## Computed formation energy, band gap and mean nearest-neighbour distance for a set of crystals that contain scandium

We collect here the formation energy, band gap and mean nearest-neighbour distance of 11 crystals that contain scandium. Each value was computed with PBE using SIESTA.

\begin{tabular}{lrrr}
\hline
crystal & formation energy (eV/atom) & band gap (eV) & mean nearest-neighbour distance (Å) \\
\hline
MgSc2O4 (spinel) & -3.359 & 3.88 & 2.0790 \\
ScTaO4 (C2/c) & -3.219 & 3.69 & 1.9539 \\
LuScO3 (I4/mcm) & -2.899 & 0.82 & 2.1639 \\
Y2Sc3InAs6 (Cm) & -1.178 & 0.00 & 2.7943 \\
LaSc3Si4Ge4 (C222) & -0.404 & 0.00 & 2.5822 \\
Sc2GaInSe6 (P-3m1) & -0.968 & 0.00 & 2.6693 \\
ScSbO4 (P-4m2) & -2.078 & 0.00 & 2.0722 \\
NaScInHg (P4/nmm) & -0.299 & 0.00 & 3.0750 \\
Sc2Hf4FeSb2 (Amm2) & -0.403 & 0.00 & 2.7764 \\
ScHf5FeSb2 (Amm2) & -0.404 & 0.00 & 2.7728 \\
ScNbGe2 (Amm2) & -0.398 & 0.00 & 2.7136 \\
\hline
\end{tabular}

The mean nearest-neighbour distance ranges from 1.9539 Å for ScTaO4 to 3.0750 Å for NaScInHg. The data show a tendency for the formation energy and the mean nearest-neighbour distance to move together. A crystal with a higher formation energy mostly has a larger mean nearest-neighbour distance. ScNbGe2 runs against this tendency when compared with Y2Sc3InAs6. Its formation energy is higher, with −0.398 eV/atom as opposed to −1.178 eV/atom. Its mean nearest-neighbour distance, however, is smaller, with 2.7136 Å as opposed to 2.7943 Å.